### Table of maximum atomic spin moment, density of states near the Fermi level and mean nearest-neighbour distance for crystals that contain cobalt

Below are 10 crystals that contain cobalt with their maximum atomic spin moment, density of states near the Fermi level and mean nearest-neighbour distance. All values were calculated with PBEsol using VASP.

\begin{tabular}{lrrrr}
\hline
crystal & structure & max. spin moment of an atom (μB) & DOS within 0.2 eV of the Fermi level (states/eV per atom) & mean nearest-neighbour distance (Å) \\
\hline
Co2NiPd3Si3 & Pm & 0.497 & 0.68 & 2.294 \\
LaMnCoSi2 & I-4m2 & 0.637 & 0.76 & 2.458 \\
Fe5Co3Ni2 & P4/mmm & 2.741 & 0.98 & 2.427 \\
In4CoCu3 & P3m1 & 1.275 & 0.71 & 2.655 \\
Co3NiPt & P3m1 & 1.811 & 0.93 & 2.348 \\
Co2Cu3Ag & Pm & 1.582 & 0.81 & 2.499 \\
Co6NiPd & Pm & 1.690 & 1.11 & 2.441 \\
CoNi2Pt3 & P4/mmm & 1.878 & 1.35 & 2.606 \\
Co7Rh & Amm2 & 1.661 & 1.02 & 2.426 \\
CoAg & P4mm & 1.719 & 0.99 & 2.568 \\
\hline
\end{tabular}

The maximum atomic spin moment ranges from 0.497 μB for Co2NiPd3Si3 up to 2.741 μB for Fe5Co3Ni2. There is a general tendency here: the maximum atomic spin moment is mostly larger where the density of states near the Fermi level is higher.

Compare Co6NiPd with Fe5Co3Ni2. Although the density of states near the Fermi level of Co6NiPd is higher (1.11 states/eV per atom against 0.98 states/eV per atom), its maximum atomic spin moment is smaller, at 1.690 μB against 2.741 μB. Fe5Co3Ni2 and CoAg nearly match in density of states near the Fermi level (0.98 states/eV per atom and 0.99 states/eV per atom), while their values of maximum atomic spin moment, 2.741 μB and 1.719 μB, are clearly apart.